**Effective electron mass, volume per atom and band gap of crystals that contain thallium**

Tabulated are calculated effective electron mass, volume per atom and band gap (PBE, CP2K 2026.2) for 11 crystals that contain thallium.

| crystal | structure | electron mass (mₑ) | volume per atom (Å³) | band gap (eV) |
|---|---|---|---|---|
| LuTlO2 | R-3m | 0.61 | 16.71 | 0.987 |
| ScTlF4 | P4/mmm | 0.59 | 18.61 | 4.479 |
| Al2Tl2SO3 | R-3m | 0.47 | 20.06 | 1.596 |
| Cs2GaTlBr3F3 | R3m | 0.40 | 29.98 | 1.263 |
| Tl3AsSe2S | Cm | 0.41 | 31.19 | 0.858 |
| Ga2Tl2Te3S | Cmcm | 0.51 | 31.21 | 0.542 |
| Tl3BrCl2 | P-6m2 | 0.30 | 36.16 | 2.196 |
| Cs2GaTlI3F3 | R3m | 0.60 | 37.18 | 1.072 |
| Tl2ICl | P4/mmm | 0.40 | 40.96 | 1.921 |
| Tl3I2Br | P-6m2 | 0.27 | 43.31 | 2.029 |
| TlPbI3 | cubic perovskite | 0.16 | 51.89 | 1.334 |

The effective electron mass is largest for LuTlO2, at 0.61 mₑ, and smallest for TlPbI3, at 0.16 mₑ. Volume per atom and effective electron mass tend to move in opposite directions across the table. One departure: Cs2GaTlI3F3 exceeds Cs2GaTlBr3F3 in volume per atom (37.18 Å³ against 29.98 Å³), while its effective electron mass of 0.60 mₑ is larger than the 0.40 mₑ of Cs2GaTlBr3F3. The 3 crystals that contain bromine have a mean effective electron mass of 0.32 mₑ, against 0.47 mₑ for the rest. Whether every one of these crystals can be made is not shown by these calculations. Some exist only on paper.